### A table of work function, surface energy and density of states near the Fermi level for films that contain copper

Using r2SCAN as implemented in GPAW 26.7.0, we computed the work function, surface energy and density of states near the Fermi level of 9 films that contain copper, and the table shows them side by side.

```
crystal,crystal structure,film,work function (eV),surface energy (J/m²),DOS within 0.2 eV of the Fermi level (states/eV per atom)
Ti2CuRu(110),P4/mmm,4.3 Å,4.2,2.00,0.90
TiAlCu2(110),Heusler,6.3 Å,4.6,1.94,0.79
Cu2Pt(010),P2_1/m,4.0 Å,4.8,1.94,0.63
Al4CuRu(100),I422,8.9 Å,4.4,1.74,0.50
LuCoCuP2(100),I-4m2,7.5 Å,4.0,1.56,0.47
ZrCuSiP(100),P4/nmm,7.1 Å,4.7,1.91,0.42
Cu2Ag(11-20),P-3m1,4.0 Å,4.3,1.34,0.38
MgAl2Cu(001),Cmcm,7.0 Å,4.0,1.55,0.37
NaCu4S4(11-20),P-3m1,7.5 Å,4.9,0.51,0.34
```

Of all the crystals listed, Ti2CuRu(110) has the highest surface energy (2.00 J/m²) and NaCu4S4(11-20) the lowest surface energy (0.51 J/m²). In most rows, surface energy and density of states near the Fermi level move together: a higher surface energy usually comes with a higher density of states near the Fermi level. ZrCuSiP(100) and Al4CuRu(100) do not fit the pattern. The surface energy of ZrCuSiP(100), 1.91 J/m², is higher than that of Al4CuRu(100), 1.74 J/m², but its density of states near the Fermi level is lower: 0.42 states/eV per atom versus 0.50 states/eV per atom. With surface energies of 1.94 J/m² and 1.91 J/m², TiAlCu2(110) and ZrCuSiP(100) are almost level in surface energy, but not in density of states near the Fermi level, where they reach 0.79 states/eV per atom and 0.42 states/eV per atom.